We calculated the minimum direct gaps of 7 crystals of space group P4/mmm that contain oxygen with AM05, using SIESTA 5.4.2, and collected the results in the table. The structures themselves were relaxed with PBE, not with the method used for the values. You can get the mean atomic mass from the formula alone, without any calculation of the crystal.

| crystal | minimum direct gap (eV) | mean atomic mass (u) |
|---|---|---|
| Mg2ZrTiO6 | 1.04 | 28 |
| KYTi2O6 | 2.00 | 32 |
| SrTi2PbO6 | 1.94 | 49 |
| Ba2ZrTiO6 | 2.22 | 51 |
| Ba2TiSnO6 | 1.79 | 54 |
| BaSrHf2O6 | 3.80 | 68 |
| ZrHfPb2O6 | 2.27 | 78 |

Compare the minimum direct gap and mean atomic mass columns: a larger minimum direct gap tends to go with a higher mean atomic mass. Not every pair follows this. For KYTi2O6 and Ba2TiSnO6 the minimum direct gap is 2.00 eV and 1.79 eV, and the mean atomic mass is 32 u and 54 u, so KYTi2O6 has the larger minimum direct gap but the lower mean atomic mass. Start with the extremes: the minimum direct gap is largest for BaSrHf2O6, at 3.80 eV, and smallest for Mg2ZrTiO6, at 1.04 eV.